This page collects the band gap and effective electron mass of 10 crystals of space group Cm, as calculated with GLLB-SC in GPAW. The geometries used here come from an earlier relaxation with PBEsol. The column for mean atomic mass is derived from the formula alone and is not a calculated result.

| crystal | mean atomic mass (u) | band gap (eV) | electron mass (mₑ) |
|---|---|---|---|
| Cd3TeSeS | 96.0 | 1.291 | 0.11 |
| Mg3CdO4 | 31.2 | 3.451 | 0.41 |
| Hg3PbTe2Se2 | 152.8 | 0.724 | 0.16 |
| Mg4TeSe3 | 57.7 | 4.115 | 0.25 |
| Cd3PbTe2Se2 | 119.7 | 1.568 | 0.26 |
| Cd6Te5Se | 116.0 | 1.288 | 0.09 |
| Cu4I3Cl | 83.8 | 2.193 | 0.24 |
| MgZn2Be2O5 | 25.3 | 4.548 | 0.43 |
| GaIn4AsP4 | 72.8 | 1.163 | 0.07 |
| Zn3PbTe2Se2 | 102.1 | 1.420 | 0.21 |

A larger effective electron mass tends to go with a larger band gap, although not in every case. Comparing Hg3PbTe2Se2 and Cd6Te5Se shows an exception. The effective electron mass is larger for Hg3PbTe2Se2 (0.16 mₑ) than for Cd6Te5Se (0.09 mₑ). The band gap, however, is smaller for Hg3PbTe2Se2 (0.724 eV) than for Cd6Te5Se (1.288 eV). The series Zn3PbTe2Se2 0.21 mₑ, Cd3PbTe2Se2 0.26 mₑ, Hg3PbTe2Se2 0.16 mₑ changes a single element down a group, but the effective electron mass does not move in one direction along it. The effective electron mass ranges from 0.07 mₑ for GaIn4AsP4 up to 0.43 mₑ for MgZn2Be2O5. Of the crystals in the table, 3 contain magnesium. Their mean effective electron mass is 0.36 mₑ, while that of the others is 0.16 mₑ.